# Young's modulus, maximum atomic spin moment and band gap of crystals of four elements

For 6 crystals of four elements I calculated the Young's modulus, maximum atomic spin moment and band gap with r2SCAN, using the unnamed plane-wave code. The results are in the table. Calculations of this kind did not show whether all of these crystals can be made, and some of them exist only on paper.

| crystal | Young's modulus (GPa) | max. spin moment of an atom (μB) | band gap (eV) |
|---|---|---|---|
| La2MnCdO6 (R-3) | 115.7 | 2.65 | 2.5 |
| Mn3Cd2Re3Ge4 (Cmmm) | 167.6 | 3.61 | 0.0 |
| La2MnZnO6 (R-3) | 176.9 | 2.63 | 2.4 |
| FeCoRuGe (R-3m) | 240.1 | 3.18 | 0.0 |
| Al2InFe3Co6 (Immm) | 258.9 | 3.00 | 0.0 |
| ZnFe2Co4Si (P4/mmm) | 282.1 | 2.97 | 0.0 |

ZnFe2Co4Si had the highest Young's modulus in the table (282.1 GPa), and La2MnCdO6 had the lowest Young's modulus (115.7 GPa). The band gap and the Young's modulus tended to move in opposite directions: where the band gap was larger, the Young's modulus was mostly lower. One exception was La2MnZnO6: its band gap was larger than that of Mn3Cd2Re3Ge4 (2.4 eV against 0.0 eV), yet its Young's modulus was higher (176.9 GPa against 167.6 GPa).